# Outward shift of the neighbours and maximum shift of a host atom of titanium vacancies: calculated values

For 9 titanium vacancies, the outward shift of the neighbours and maximum shift of a host atom were calculated with PBEsol, using the unnamed plane-wave code, and are listed below.

```
crystal    crystal structure                                                               defect  mean outward shift of neighbours (Å)  max. shift of a host atom (Å)
Sc3TiN4                Pm-3m                                         Ti vacancy, cell of 31 atoms                                   0.2                           0.21
HfTi                      Cm                           Ti vacancy (site 3 of 3), cell of 35 atoms                                   0.0                           0.10
Ti5Ga4              P6_3/mcm                          Ti vacancy (14-fold site), cell of 35 atoms                                   0.0                           0.08
TiNbB2                  Amm2                                         Ti vacancy, cell of 27 atoms                                   0.0                           0.10
Sr2HfTiO6               I4/m                                         Ti vacancy, cell of 39 atoms                                   0.1                           0.15
ZrTi3O8                 Cmmm                           Ti vacancy (site 2 of 2), cell of 23 atoms                                   0.1                           0.17
TiO2                    Imma  Ti vacancy, +3% biaxial strain in the (100) plane, cell of 29 atoms                                   0.2                           0.54
Ti2SiGeO8               Immm                                         Ti vacancy, cell of 35 atoms                                   0.1                           0.27
HfTi2WO8                Cmm2                           Ti vacancy (site 1 of 2), cell of 23 atoms                                   0.2                           0.33
```

As a tendency, the crystals with the larger maximum shifts of a host atom also have the larger outward shifts of the neighbours. The tendency does not hold for the Ti vacancy in Ti2SiGeO8 compared with the Ti vacancy in Sc3TiN4. Although the maximum shift of a host atom of the Ti vacancy in Ti2SiGeO8 is larger, at 0.27 Å against 0.21 Å, its outward shift of the neighbours of 0.1 Å is smaller than the 0.2 Å of the Ti vacancy in Sc3TiN4.